This covers 21 films with (001) faces. The work function, density of states near the Fermi level and surface energy in the table were all obtained from LDA calculations in GPAW.

| crystal | crystal structure | film | work function (eV) | DOS within 0.2 eV of the Fermi level (states/eV per atom) | surface energy (J/m²) |
|---|---|---|---|---|---|
| Ta2VC3(001) | Immm | 18.3 Å | 4.3 | 0.515 | 4.0 |
| Ru(001) | fcc | 5.6 Å | 5.3 | 1.645 | 3.7 |
| CoB(001) | Pnma | 3.9 Å | 5.5 | 1.124 | 3.7 |
| Co2C(001) | Pnnm | 5.7 Å | 5.5 | 1.538 | 3.4 |
| Co3Cu2(001) | Immm | 6.1 Å | 4.6 | 1.362 | 3.3 |
| RhRu2(001) | C2/c | 10.6 Å | 5.5 | 1.198 | 3.0 |
| TiSi(001) | Pnma | 4.9 Å | 4.5 | 1.183 | 2.8 |
| PtMo(001) | Pmma | 9.8 Å | 5.4 | 0.881 | 2.7 |
| Ti2N(001) | I4_1/amd | 10.9 Å | 3.8 | 0.606 | 2.3 |
| TiVSi4(001) | P2/c | 11.5 Å | 4.9 | 0.539 | 2.3 |
| Co3Ni2Si10(001) | C2/m | 8.0 Å | 5.3 | 0.491 | 2.2 |
| TiSi2(001) | Cmcm | 3.5 Å | 4.5 | 0.724 | 2.0 |
| TiN(001) | rock salt | 4.2 Å | 3.1 | 0.537 | 1.8 |
| HfGe2(001) | Cmcm | 5.6 Å | 4.5 | 0.497 | 1.6 |
| VO2(001) | P4_2/mnm | 5.4 Å | 5.3 | 0.673 | 1.5 |
| RhSn(001) | P2_13 | 10.2 Å | 4.7 | 0.527 | 1.3 |
| Ga2Cu(001) | P4/mmm | 17.3 Å | 4.9 | 0.368 | 1.2 |
| Ni3Sn4(001) | C2/m | 14.9 Å | 4.6 | 0.541 | 1.2 |
| LiZn(001) | Fd-3m | 5.9 Å | 3.4 | 0.400 | 1.1 |
| CaGe(001) | Cmcm | 7.9 Å | 3.7 | 0.469 | 0.9 |
| SeS(001) | P4/mmm | 11.0 Å | 5.4 | 0.432 | 0.3 |

- As a rule, a higher density of states near the Fermi level goes along with a higher surface energy in this table, though it doesn't hold for every pair.
- PtMo(001) and Ta2VC3(001) go against it. The density of states near the Fermi level of PtMo(001) is higher than that of Ta2VC3(001) (0.881 states/eV per atom and 0.515 states/eV per atom), but the surface energy of PtMo(001) is lower: 2.7 J/m² compared with 4.0 J/m².
- Averaged over the 4 crystals that contain cobalt, the surface energy is 3.1 J/m², compared with 2.0 J/m² for the others.
- The highest surface energy here belongs to Ta2VC3(001), at 4.0 J/m². The lowest surface energy belongs to SeS(001), at 0.3 J/m².